### Calculated Poisson's ratio, bulk modulus and longitudinal speed of sound for crystals of space group Cm

For 14 crystals of space group Cm we calculated the Poisson's ratio, bulk modulus and longitudinal speed of sound with MACE-MPA-0 in MACE, and the results are gathered in the table below.

```
crystal	Poisson's ratio	bulk modulus (GPa)	longitudinal speed of sound (km/s)
MgZn5O6	0.357	129.10	6.061
ZnHg2Se2S	0.347	47.03	3.190
Zn3Cd5S8	0.338	56.14	4.342
ZrTa3Nb2N3	0.338	261.15	5.847
SiGe4Sn3C2	0.326	72.28	4.454
Al12BiSb4AsP6	0.319	70.30	5.471
Al2InBAs4	0.314	66.55	4.870
AlGa2InS6	0.301	58.99	5.024
Co4NiCu	0.295	180.72	5.747
GaIn2N3	0.286	123.58	5.629
ZrSi4Ge2SnO16	0.248	229.18	8.904
Ta3AsP2	0.246	206.14	5.665
GeB12C2	0.236	202.41	10.936
Ta3V3B8	0.232	338.73	8.083
```

On the whole, the bulk modulus follows the longitudinal speed of sound: where the longitudinal speed of sound is higher, the bulk modulus tends to be higher too. MgZn5O6 and Ta3AsP2 break the pattern: MgZn5O6 has the higher longitudinal speed of sound of the two (6.061 km/s versus 5.665 km/s), and still its bulk modulus (129.10 GPa) is lower than that of Ta3AsP2 (206.14 GPa). A further exception is found in GeB12C2 and ZrTa3Nb2N3, where GeB12C2 has the higher longitudinal speed of sound of the two (10.936 km/s versus 5.847 km/s) while its bulk modulus (202.41 GPa) is lower than that of ZrTa3Nb2N3 (261.15 GPa). The 3 crystals that contain tantalum have a mean bulk modulus of 268.67 GPa, while the others average 112.39 GPa. The bulk modulus ranges from 47.03 GPa for ZnHg2Se2S up to 338.73 GPa for Ta3V3B8.